Calculated elastic constant C44, elastic constant C13 and volume per atom for crystals of space group P3m1 that contain silver

UPET 0.3.1 calculations at the PET-OMat-S level gave the elastic constant C44, elastic constant C13 and volume per atom of the 12 crystals of space group P3m1 that contain silver listed here.

```
crystal     C44 (GPa)  C13 (GPa)  volume per atom (Å³)
In3Ag5Au4       12.80         61                18.992
ScAgS2          14.65         53                21.144
NbAl2Co8Ag      47.42        111                12.441
NiAgAu4Sn6      26.02         53                22.679
Cu2Ag7Sn3        7.64         50                19.094
Co2AgIr         44.63         98                13.664
AgAu3Pd          2.74         69                19.711
AlCo2Ag2As      27.42         74                15.291
CuAgRh          40.93         91                14.580
Ga2Cu3Ag        21.17         68                14.491
Cu3AgPt2        43.44        104                14.183
LiAgCl2          5.95         22                24.297
```

Where the volume per atom is larger, the elastic constant C13 is mostly lower. Compare AgAu3Pd and In3Ag5Au4: the volume per atom is 19.711 Å³ against 18.992 Å³, the elastic constant C13 69 GPa against 61 GPa, so AgAu3Pd combines a larger volume per atom with an elastic constant C13 that is higher. LiAgCl2 has the largest volume per atom in the table (24.297 Å³), and NbAl2Co8Ag has the smallest (12.441 Å³).